### The distance to the site's neighbours and change in volume per atom of point defects in crystals that contain tantalum

The table below lists the distance to the site's neighbours and change in volume per atom of 10 point defects in crystals that contain tantalum, all calculated with PBE in the unnamed plane-wave code.

```
crystal    crystal structure                                                                defect  mean distance to neighbours (Å)  change in volume (%)
Ta2NbC3                P-3m1                                             W-doped, cell of 24 atoms                             2.22                 −0.68
TaNi3                   Pmmn                                            Ti-doped, cell of 32 atoms                             2.59                 −0.51
TaNbC                   C2/m  F-doped, +1.5% biaxial strain in the (11-20) plane, cell of 24 atoms                             2.34                  0.01
TaMoC2                 P-6m2                                                              11.1% Nb                             2.28                  0.03
Ta2Nb3C5                R-3m                                            Zr-doped, cell of 40 atoms                             2.29                  0.66
TaAgS3                  Cmcm                                            Zr-doped, cell of 30 atoms                             2.64                  0.68
TaW3Si8               I4/mmm                                            Ga-doped, cell of 24 atoms                             2.67                  0.83
Ba2TaAlO6             P4/mmm                                            Zn-doped, cell of 40 atoms                             2.20                  2.37
YScTa2O8                  P2                                                               12.5% F                             2.24                  2.55
TaMoN2                 P-3m1                                                               12.5% P                             2.36                  6.64
```

Among these crystals, TaMoN2 with 12.5% P has the largest change in volume per atom (6.64 %). The smallest value, −0.68 %, is found for W-doped Ta2NbC3. Next, look at distance to the site's neighbours against change in volume per atom. Here the values do not follow any clear pattern. If we average separately, the 4 crystals that contain carbon reach a mean change in volume per atom of 0.00 %, and the rest reach 2.09 %.